We use GPAW to calculate, with PBEsol, the surface energy and minimum direct gap of 13 films that contain oxygen. The table collects the results.

| crystal | crystal structure | film | surface energy (J/m²) | minimum direct gap (eV) |
|---|---|---|---|---|
| SiO2(001) | rutile | 9.4 Å | 2.874 | 2.41 |
| Mg3Zn2O5(001) | Immm | 15.0 Å | 2.165 | 1.33 |
| YNbO4(001) | P2_1 | 5.3 Å | 1.803 | 2.66 |
| GeO2(100) | Pbcn | 8.7 Å | 1.667 | 1.91 |
| TiSiO4(001) | P2_1 | 4.8 Å | 1.282 | 0.98 |
| TiO2(001) | I4_1/amd | 16.7 Å | 1.185 | 1.78 |
| MgGeO3(0001) | R-3 | 18.3 Å | 1.035 | 3.94 |
| ZrHfO4(100) | I-4m2 | 8.0 Å | 1.025 | 4.25 |
| SnO2(100) | I4/m | 16.0 Å | 0.886 | 1.23 |
| In2O3(001) | C2/m | 6.6 Å | 0.835 | 1.04 |
| MgWO4(110) | I4_1/amd | 7.1 Å | 0.664 | 3.81 |
| Sn2PbO3(010) | P2_1/m | 3.9 Å | 0.451 | 1.62 |
| WPbO4(001) | I4_1/a | 8.9 Å | 0.326 | 3.09 |

Knowing the minimum direct gap of a crystal in this table tells us little about its surface energy. We find the largest minimum direct gap for ZrHfO4(100), at 4.25 eV, and the smallest minimum direct gap for TiSiO4(001), at 0.98 eV.